Poisson's ratio, mean nearest-neighbour distance and Young's modulus, calculated for crystals of space group Cmmm

For each of 15 crystals of space group Cmmm, the table gives the Poisson's ratio, mean nearest-neighbour distance and Young's modulus as calculated with EAM in LAMMPS.

| crystal | Poisson's ratio | mean nearest-neighbour distance (Å) | Young's modulus (GPa) |
|---|---|---|---|
| TiMo3 | 0.3041 | 2.72 | 245.80 |
| TaMo | 0.3239 | 2.78 | 244.87 |
| Fe7Ni | 0.3077 | 2.47 | 190.26 |
| FeCo | 0.3367 | 2.45 | 184.07 |
| FeCo5Pt6 | 0.3723 | 2.61 | 177.60 |
| CoNiCu2 | 0.2983 | 2.52 | 176.95 |
| CoNi2Pt | 0.3571 | 2.53 | 171.93 |
| CoCu | 0.3088 | 2.48 | 160.10 |
| CoNiPd2 | 0.3537 | 2.64 | 152.52 |
| ZrW | 0.3574 | 2.88 | 146.32 |
| CuPd3 | 0.3730 | 2.71 | 136.71 |
| TiPt2 | 0.4003 | 2.80 | 119.61 |
| AgPd3 | 0.3839 | 2.77 | 119.59 |
| AuPd3 | 0.3951 | 2.78 | 114.72 |
| NiAg3 | 0.3452 | 2.82 | 108.99 |

Values of Young's modulus range from 108.99 GPa for NiAg3 to 245.80 GPa for TiMo3. On the whole, the Young's modulus falls as the Poisson's ratio rises. Compare TaMo with CoNiCu2: the Poisson's ratio is 0.3239 against 0.2983, so higher for TaMo, while the Young's modulus of TaMo is higher, 244.87 GPa against 176.95 GPa. Splitting the table, the 4 crystals that contain palladium give a mean Young's modulus of 130.88 GPa, and the rest give 175.14 GPa. Along the series CuPd3 136.71 GPa, AgPd3 119.59 GPa, AuPd3 114.72 GPa, where one element moves down its group, the Young's modulus falls at every step.